For this numerical experiment the density, transverse speed of sound and elastic constant C33 of 11 crystals that contain oxygen were calculated with MACE-MPA-0, using MACE 0.3.16, and the results are collected in the following table.

```
crystal,structure,density (g/cm³),transverse speed of sound (km/s),C33 (GPa)
HfGeO4,P-42_1m,7.841,3.567,408
Sr2GePbO6,P4/mmm,6.646,3.278,235
ZrHfGe2O8,P422,7.108,3.248,452
Ba2TaRuO6,P4/mmm,7.732,3.039,199
BaSrRu2O6,P4/mmm,6.679,2.970,232
BaCaRu2O6,P4/mmm,6.185,2.810,251
Sr2WO4,I4/mmm,6.761,2.805,171
KSbO2,R-3m,4.622,2.645,97
ScInBi2O6,R-3,7.481,2.609,139
SrCaRh3O8,R3m,5.262,2.508,132
HfHgO3,R32,9.166,1.724,70
```

At the upper end of the elastic constant C33 values stands ZrHfGe2O8 with 452 GPa, and at the lower end stands HfHgO3 with 70 GPa. A general tendency emerges from the data, in that a higher elastic constant C33 is usually found in crystals with a higher transverse speed of sound.

Not all crystals follow the trend, as Ba2TaRuO6 and BaCaRu2O6 show. The transverse speed of sound is higher for Ba2TaRuO6 (3.039 km/s versus 2.810 km/s), but the elastic constant C33 of Ba2TaRuO6, 199 GPa, is lower than that of BaCaRu2O6, 251 GPa. For Sr2GePbO6 the transverse speed of sound is 3.278 km/s and for ZrHfGe2O8 it is 3.248 km/s, so the two hardly differ, yet the elastic constant C33 amounts to 235 GPa in the first case and 452 GPa in the second. Averaged over the 3 crystals that contain germanium, the elastic constant C33 comes to 365 GPa, compared with 161 GPa for the others.